**Table of density, Young's modulus and elastic constant C44 for crystals of two elements**

Below are 8 crystals of two elements with their density, Young's modulus and elastic constant C44. Every value comes from a PET-MAD-S 1.6+D3(BJ) calculation in UPET 0.3.1.

```json
[
  {"crystal": "TaN", "structure": "I4_1md", "density (g/cm³)": 15.238, "Young's modulus (GPa)": 570.10, "C44 (GPa)": 232.6},
  {"crystal": "AuI", "structure": "P4_2/ncm", "density (g/cm³)": 8.510, "Young's modulus (GPa)": 17.82, "C44 (GPa)": 9.2},
  {"crystal": "AuBr", "structure": "P4_2/ncm", "density (g/cm³)": 8.410, "Young's modulus (GPa)": 21.19, "C44 (GPa)": 9.8},
  {"crystal": "HgTe", "structure": "zinc blende", "density (g/cm³)": 7.811, "Young's modulus (GPa)": 23.90, "C44 (GPa)": 15.3},
  {"crystal": "AuCl", "structure": "P4_2/ncm", "density (g/cm³)": 7.798, "Young's modulus (GPa)": 11.44, "C44 (GPa)": 4.2},
  {"crystal": "GaSb", "structure": "zinc blende", "density (g/cm³)": 5.595, "Young's modulus (GPa)": 73.05, "C44 (GPa)": 37.9},
  {"crystal": "SrS", "structure": "rock salt", "density (g/cm³)": 3.652, "Young's modulus (GPa)": 88.82, "C44 (GPa)": 27.7},
  {"crystal": "MgF2", "structure": "fluorite", "density (g/cm³)": 3.518, "Young's modulus (GPa)": 114.64, "C44 (GPa)": 12.9}
]
```

As a rule, though not without exceptions, a higher elastic constant C44 goes with a higher Young's modulus in this table. The tendency does not hold for GaSb and MgF2. The elastic constant C44 of GaSb is higher (37.9 GPa against 12.9 GPa), but its Young's modulus is lower (73.05 GPa against 114.64 GPa). Of all entries, TaN shows the highest elastic constant C44 and AuCl the lowest elastic constant C44.